Crystals of space group P3m1: elastic constant C33 and density

I calculated the elastic constant C33 and density of 15 crystals of space group P3m1 with PET-OMAD-S in UPET 0.3.1, and the table below lists the results.

| crystal | C33 (GPa) | density (g/cm³) |
|---|---|---|
| Hf2TiC2N | 438.88 | 10.905 |
| Ti2WMoSe2S2 | 318.78 | 8.263 |
| ZnHg3Se4 | 92.93 | 7.520 |
| Y3Sc2InSb6 | 85.70 | 6.127 |
| InBN2 | 547.22 | 6.095 |
| Mg2HgAsP | 92.83 | 5.772 |
| ZnCd3TeSe3 | 87.84 | 5.664 |
| NbSi2SnC2 | 384.02 | 5.508 |
| Mg2CdHgTe4 | 61.25 | 5.340 |
| AlGa2BAs4 | 176.18 | 4.845 |
| Si3Ge3Sn2 | 125.70 | 4.611 |
| InBP2 | 243.63 | 4.423 |
| MgCd2SeS2 | 87.52 | 4.319 |
| Al4SbAs3 | 125.52 | 3.874 |
| Si5C | 249.17 | 2.556 |

In this set the elastic constant C33 is lowest for Mg2CdHgTe4 (61.25 GPa) and highest for InBN2 (547.22 GPa). Knowing the density of a crystal in this table tells me little about its elastic constant C33.